# Table of mean nearest-neighbour distance, ionisation energy, layer spacing and energy above the bulk for a set of sheets that contain bismuth

This report covers 11 sheets that contain bismuth. Their mean nearest-neighbour distance, ionisation energy, layer spacing and energy above the bulk were obtained from rVV10 calculations carried out in the unnamed plane-wave code and are given in the following table.

| crystal | form | mean nearest-neighbour distance (Å) | ionisation energy (eV) | layer spacing (Å) | energy above the bulk (J/m²) |
|---|---|---|---|---|---|
| BiSe2 | 3 layers | 2.650 | 5.000 | 4.850 | 0.578 |
| GeSnBi4Te8 | 2 layers | 3.101 | 5.107 | 14.081 | 0.417 |
| GeBiTe3 | 3 layers | 2.728 | 5.122 | 7.190 | 0.384 |
| BiSb5Te6Se3 | 2 layers | 3.039 | 5.123 | 10.156 | 0.412 |
| Bi5SbTe9 | 2 layers | 3.129 | 5.175 | 10.399 | 0.423 |
| Bi4Sb2Te8S | 2 layers | 3.080 | 5.188 | 10.327 | 0.411 |
| SiBiTe3 | 2 layers | 2.647 | 5.213 | 7.206 | 0.369 |
| In2Bi2Sb2Te9 | 2 layers | 3.040 | 5.256 | 10.245 | 0.446 |
| GeSnBi4S8 | 2 layers | 2.772 | 6.088 | 12.579 | 0.353 |
| InBiI2Br4 | 3 layers | 2.834 | 6.681 | 6.561 | 0.249 |
| BiBrO | 2 layers | 2.652 | 7.292 | 8.291 | 0.381 |

The mean nearest-neighbour distance ranges from 2.647 Å for SiBiTe3 to 3.129 Å for Bi5SbTe9. In general, the larger the mean nearest-neighbour distance, the larger the layer spacing, with some exceptions. This does not hold for In2Bi2Sb2Te9 and GeSnBi4S8. The mean nearest-neighbour distance is 3.040 Å for In2Bi2Sb2Te9 and 2.772 Å for GeSnBi4S8, while the layer spacing is 10.245 Å and 12.579 Å, so the layer spacing of In2Bi2Sb2Te9 is smaller. The tendency is not followed by InBiI2Br4 and BiBrO either. For InBiI2Br4 the mean nearest-neighbour distance is 2.834 Å and for BiBrO it is 2.652 Å, so that InBiI2Br4 has the larger mean nearest-neighbour distance. Its layer spacing, however, is smaller: 6.561 Å for InBiI2Br4 against 8.291 Å for BiBrO.